## Calculated maximum zone-centre phonon frequency without LO shift, minimum direct gap and density of crystals of space group P3m1 that contain sulfur

Calculations with r2SCAN in GPAW 26.7.0 gave the maximum zone-centre phonon frequency without LO shift, minimum direct gap and density of the 7 crystals of space group P3m1 that contain sulfur shown below.

<table>
<tr><th>crystal</th><th>max. phonon at Γ, no LO shift (cm⁻¹)</th><th>minimum direct gap (eV)</th><th>density (g/cm³)</th></tr>
<tr><td>Mg3HgSe2S2</td><td>366</td><td>1.61</td><td>4.05</td></tr>
<tr><td>Pb4TeSeS2</td><td>220</td><td>1.62</td><td>6.14</td></tr>
<tr><td>Zn3HgSe2S2</td><td>335</td><td>1.21</td><td>5.67</td></tr>
<tr><td>Zn3CdTeS3</td><td>336</td><td>0.69</td><td>4.80</td></tr>
<tr><td>MgHg2S3</td><td>347</td><td>0.67</td><td>5.76</td></tr>
<tr><td>ZnHgTeS</td><td>290</td><td>0.18</td><td>6.54</td></tr>
<tr><td>HgPbSeS</td><td>193</td><td>0.98</td><td>6.69</td></tr>
</table>

The maximum zone-centre phonon frequency without LO shift ranges from 193 cm⁻¹ for HgPbSeS to 366 cm⁻¹ for Mg3HgSe2S2. Where the maximum zone-centre phonon frequency without LO shift is higher, the density is mostly lower. An exception is MgHg2S3. With a higher maximum zone-centre phonon frequency without LO shift than Zn3HgSe2S2 (347 cm⁻¹ and 335 cm⁻¹), it has the higher density (5.76 g/cm³ and 5.67 g/cm³).